The table below lists the lattice parameter a and band gap of 12 crystals with the zinc-blende structure, calculated with revTPSS in VASP 6.6.1.

```
crystal  a (Å)  band gap (eV)
GeSn     6.139            0.0
HfN      4.884            0.0
HfC      5.014            0.2
TiC      4.720            0.4
CdSe     6.153            0.7
BAs      4.786            1.1
AlSb     6.180            1.2
AlAs     5.686            1.5
AlP      5.481            1.6
BeTe     5.647            2.0
BeSe     5.166            2.7
BeS      4.875            3.2
```

With 6.180 Å, the lattice parameter a of AlSb is the largest in this table. The lattice parameter a of TiC, 4.720 Å, is the smallest. If you sort the crystals by lattice parameter a, the band gap column shows no clear pattern. The series BeS 4.875 Å, BeSe 5.166 Å, BeTe 5.647 Å replaces one element by the next one down its group, and each replacement raises the lattice parameter a.